Calculated change in volume per atom and distance to the site's neighbours of point defects in crystals that contain indium

Here we look at 11 point defects in crystals that contain indium. Their change in volume per atom and distance to the site's neighbours, as listed below, are results of calculations with GFN1-xTB, performed in tblite.

| crystal | crystal structure | defect | change in volume (%) | mean distance to neighbours (Å) |
|---|---|---|---|---|
| In5As4P | Cm | 20% Zn | −2.114 | 2.518 |
| Ga2In2AsP3 | R3m | Si-doped, cell of 32 atoms | −0.273 | 2.297 |
| AlGaIn4P6 | P3m1 | As-doped, cell of 36 atoms | −0.044 | 2.508 |
| In4As3P | Pmm2 | S-doped, cell of 32 atoms | 0.284 | 2.603 |
| In4AsP3 | Amm2 | S-doped, cell of 32 atoms | 0.361 | 2.609 |
| InAs | I-4m2 | 12.5% S, −1% biaxial strain in the (001) plane | 0.554 | 2.603 |
| AlGaInP3 | C222_1 | Sn-doped, cell of 24 atoms | 0.573 | 2.601 |
| AlInP2 | R3m | 3.12% Te | 0.707 | 2.651 |
| AlIn4As2P3 | R3m | Se-doped, cell of 30 atoms | 1.487 | 2.677 |
| AlGaInAs3 | P3m1 | Pb-doped, cell of 24 atoms | 1.523 | 2.755 |
| In5AsP4 | R3m | 25% S | 2.015 | 2.617 |

In most cases, a crystal whose change in volume per atom is larger also has a distance to the site's neighbours that is larger. The trend does not hold for Sn-doped AlGaInP3 and S-doped In4AsP3. Although the change in volume per atom of Sn-doped AlGaInP3 is larger (0.573 % compared with 0.361 %), its distance to the site's neighbours of 2.601 Å is smaller than the 2.609 Å of S-doped In4AsP3. The distance to the site's neighbours ranges from 2.297 Å for Si-doped Ga2In2AsP3 to 2.755 Å for Pb-doped AlGaInAs3.